8 films that contain carbon were calculated with PBE in SIESTA. The table gives their minimum direct gap, electron affinity and ionisation energy. Geometry relaxation was done separately, with PBEsol.

\begin{tabular}{lrrrrr}
\hline
crystal & crystal structure & film & minimum direct gap (eV) & electron affinity (eV) & ionisation energy (eV) \\
\hline
Si3GeSnC3(11-20) & R3m & 6.7 Å & 0.5 & 4.2 & 4.43 \\
Ge2Sn3C(11-20) & P3m1 & 4.1 Å & 0.7 & 4.0 & 4.39 \\
Si2GeC(010) & Cm & 3.5 Å & 1.0 & 3.9 & 4.82 \\
Si3Ge2C(100) & I-4m2 & 5.5 Å, H-capped & 0.6 & 3.5 & 4.13 \\
Al4C3(11-20) & R-3m & 6.7 Å & 1.7 & 3.2 & 4.64 \\
ZrSiC2(10-10) & P6\_3mc & 8.6 Å & 0.6 & 2.5 & 2.80 \\
BaCSNCl(010) & P2\_1/m & 6.9 Å & 3.9 & 1.4 & 5.25 \\
Li4PC2N3(110) & Amm2 & 4.0 Å & 3.5 & 1.4 & 4.87 \\
\hline
\end{tabular}

A larger minimum direct gap tends to go with a higher ionisation energy in this set. Compare Si3Ge2C(100) with Si3GeSnC3(11-20): minimum direct gap 0.6 eV and 0.5 eV, ionisation energy 4.13 eV and 4.43 eV. Here the larger minimum direct gap comes with the lower ionisation energy.